# Crystals that contain carbon: minimum direct gaps

We calculated the minimum direct gaps of 6 crystals that contain carbon with PW91, using Elk 10.4.9, and collected the results in the table below. Before these calculations, all structures were relaxed with PBEsol. The mean atomic mass needs no calculation of this kind, since the formula fixes it.

| crystal | mean atomic mass (u) | minimum direct gap (eV) |
|---|---|---|
| HfC (zinc blende) | 95.3 | 0.3 |
| SiC (P6_3mc) | 20.0 | 3.4 |
| TiSiC2 (P6_3mc) | 25.0 | 1.0 |
| Al2CO (P-6m2) | 20.5 | 1.9 |
| TiSiC2 (R3m) | 25.0 | 1.4 |
| SiSn3C4 (P-43m) | 54.0 | 1.8 |

For the minimum direct gap, the range runs from 0.3 eV for HfC up to 3.4 eV for SiC. The minimum direct gap and the mean atomic mass mostly move in opposite directions here. A crystal with a larger minimum direct gap usually has a lower mean atomic mass. The trend does not hold for SiSn3C4 and TiSiC2 (P6_3mc). The minimum direct gap is 1.8 eV for SiSn3C4 and 1.0 eV for TiSiC2 (P6_3mc), while the mean atomic mass is 54.0 u for SiSn3C4, which is higher than the 25.0 u of TiSiC2 (P6_3mc).